## Values of volume per atom, density of states near the Fermi level and lattice parameter c for crystals of space group P6_3mc that contain carbon

Here you'll find 7 crystals of space group P6_3mc that contain carbon. For each, the volume per atom, density of states near the Fermi level and lattice parameter c were calculated with BEEF-vdW in VASP.

| crystal | volume per atom (Å³) | DOS within 0.2 eV of the Fermi level (states/eV per atom) | c (Å) |
|---|---|---|---|
| NbSiC2 | 12.4 | 0.465 | 11.1644 |
| TaAlMoC | 13.9 | 0.436 | 13.6677 |
| TaSiC2 | 12.4 | 0.379 | 11.1477 |
| WSiC2 | 11.8 | 0.377 | 11.2854 |
| MoSiC2 | 11.7 | 0.362 | 11.2102 |
| TiTaAlC | 14.1 | 0.352 | 13.8543 |
| ZrTaAlC | 15.7 | 0.330 | 14.3038 |

The largest lattice parameter c in the table belongs to ZrTaAlC, at 14.3038 Å, and the smallest lattice parameter c belongs to TaSiC2, at 11.1477 Å. The volume per atom and the lattice parameter c mostly move together, so a larger volume per atom usually means a larger lattice parameter c.

Not every pair fits. The volume per atom of TaSiC2 is larger than that of MoSiC2 (12.4 Å³ against 11.7 Å³), and still the lattice parameter c of TaSiC2 is smaller (11.1477 Å against 11.2102 Å). The 4 crystals that contain silicon have a mean lattice parameter c of 11.2019 Å, the others one of 13.9419 Å.